Volume per atom and density in crystals that contain bismuth, computed values

This table holds the volume per atom and density of 11 crystals that contain bismuth. The numbers come from PBEsol calculations run in VASP.

```
crystal       structure  volume per atom (Å³)  density (g/cm³)
Cs2AgBiI4Br2     I4/mmm                39.967            5.194
Ba2HgBi2           Ibam                38.531            7.699
ZnInBiTe            R3m                33.031            6.495
AlInBiP             R3m                28.432            5.574
Ge4Bi3SbSe10         Pm                26.488            6.370
Pd4Bi4Te3Se          R3                23.919            9.970
MgTiBi2S6            R3                22.130            5.121
Au2PdBi          P4/mmm                18.817           15.649
BaNi2Bi2O8          R-3                16.013            6.387
AlFeBi2O6          C2/m                11.034            8.981
Li7BiO6              R3                 9.848            4.258
```

Li7BiO6 has the smallest volume per atom of all entries. Cs2AgBiI4Br2 has the largest volume per atom. Plot volume per atom against density for these crystals. The points show no clear pattern. To get the density, divide the mean atomic mass by the volume per atom. Use u and Å³, then multiply by 1.6605. The result is in g/cm³. For Cs2AgBiI4Br2 and MgTiBi2S6, the density is close: 5.194 g/cm³ versus 5.121 g/cm³. The volume per atom is not close: 39.967 Å³ versus 22.130 Å³. Of the crystals listed, 3 contain oxygen. Their volume per atom averages 12.298 Å³, against 28.914 Å³ for the others.